**Crystals of space group I4/m: lattice parameter a and band gap**

Calculations with vdW-DF-C09 in SIESTA provide the lattice parameter a and band gap of 7 crystals of space group I4/m, which are given in the table below. Of the quantities listed, only the mean atomic mass is obtained from the formula rather than from the calculations.

| crystal | a (Å) | mean atomic mass (u) | band gap (eV) |
|---|---|---|---|
| Ga2Te5 | 7.920 | 111.1 | 0.696 |
| Sr2MgWSe6 | 6.808 | 85.7 | 0.000 |
| ScAu4 | 6.556 | 166.6 | 0.000 |
| ScAg4 | 6.532 | 95.3 | 0.000 |
| Sr2MgWS6 | 6.525 | 57.6 | 0.000 |
| Ba2CaMoO6 | 5.894 | 50.7 | 2.091 |
| Sr2MgWO6 | 5.563 | 47.9 | 2.955 |

As the mean atomic mass increases, the lattice parameter a mostly increases too. Compare ScAu4 with Ga2Te5. The mean atomic mass is higher for ScAu4 (166.6 u, against 111.1 u), while the lattice parameter a of ScAu4 is smaller (6.556 Å, against 7.920 Å). Consider the series Sr2MgWO6 5.563 Å, Sr2MgWS6 6.525 Å, Sr2MgWSe6 6.808 Å. Only one element differs from step to step, each time the next one down its group, and the lattice parameter a becomes larger at each step.